Computed elastic constant C11 and minimum optical phonon frequency for crystals that contain aluminium

We worked through 11 crystals that contain aluminium in UPET 0.3.1, computing the elastic constant C11 and minimum optical phonon frequency of each with PET-OMat-S, and the results went into the table below.

<table>
<tr><th>crystal</th><th>structure</th><th>C11 (GPa)</th><th>min. optical phonon at Γ (cm⁻¹)</th></tr>
<tr><td>Al2Mo</td><td>I4/mmm</td><td>117.76</td><td>241.9</td></tr>
<tr><td>YAl3</td><td>Cu3Au type</td><td>146.24</td><td>166.3</td></tr>
<tr><td>TiNbAl6</td><td>P4/mmm</td><td>198.76</td><td>146.7</td></tr>
<tr><td>Al2CuRu</td><td>P4/mmm</td><td>244.30</td><td>141.2</td></tr>
<tr><td>ScAl2BiO6</td><td>R3</td><td>330.63</td><td>132.8</td></tr>
<tr><td>TiAlAgRu</td><td>I-4m2</td><td>181.63</td><td>96.9</td></tr>
<tr><td>TiAl2Rh</td><td>R-3m</td><td>184.46</td><td>83.7</td></tr>
<tr><td>Sc7AlN8</td><td>R-3m</td><td>399.26</td><td>81.6</td></tr>
<tr><td>AlCu2Ag</td><td>P-3m1</td><td>150.74</td><td>67.5</td></tr>
<tr><td>ZnAlSbTe</td><td>R3m</td><td>83.16</td><td>46.8</td></tr>
<tr><td>KSrAl7Ge</td><td>P4mm</td><td>76.15</td><td>31.8</td></tr>
</table>

Here elastic constant C11 did not follow minimum optical phonon frequency in either direction in any clear way. Of all the crystals, Al2Mo had the highest minimum optical phonon frequency, 241.9 cm⁻¹, and KSrAl7Ge had the lowest minimum optical phonon frequency, 31.8 cm⁻¹.